I calculated the gap between filled and empty levels and defect formation energy of 7 point defects in crystals that contain tin with PBEsol, running SIESTA, and set out the values in the table below.

```
crystal    crystal structure                                                                defect  gap between filled and empty levels (eV)  defect formation energy (eV)
K4SnTe4                P-43m                                          Te vacancy, cell of 35 atoms                                      0.48                           0.7
CdSnO3                   R32                                   Sn-on-Cd antisite, cell of 30 atoms                                      0.00                           0.4
SrMoSnO6                P312                                     Sr interstitial, cell of 28 atoms                                      1.02                          -2.7
SiGeSn2O8               Cmm2                                   Si-on-Ge antisite, cell of 48 atoms                                      1.23                          -3.1
SnC                    I-4m2  C vacancy, −1.5% biaxial strain in the (001) plane, cell of 31 atoms                                      0.15                           1.9
ZnCdSn2O6                 R3                                   Zn-on-Cd antisite, cell of 40 atoms                                      1.18                          -0.4
CdSnAs2                I-42d                                          Cd vacancy, cell of 31 atoms                                      0.00                           1.9
```

I have separated the 4 crystals that contain oxygen from the rest. Their mean defect formation energy is -1.5 eV, against 1.5 eV for the others. On the whole, crystals with a larger gap between filled and empty levels have a lower defect formation energy, although there are exceptions. A counterexample: the C vacancy in SnC (gap between filled and empty levels 0.15 eV, defect formation energy 1.9 eV) and the Sn-on-Cd antisite in CdSnO3 (gap between filled and empty levels 0.00 eV, defect formation energy 0.4 eV). The gap between filled and empty levels of the C vacancy in SnC is larger, yet its defect formation energy is higher. For the defect energies, I take the pure elements as the source and sink of atoms and consider only neutral defects.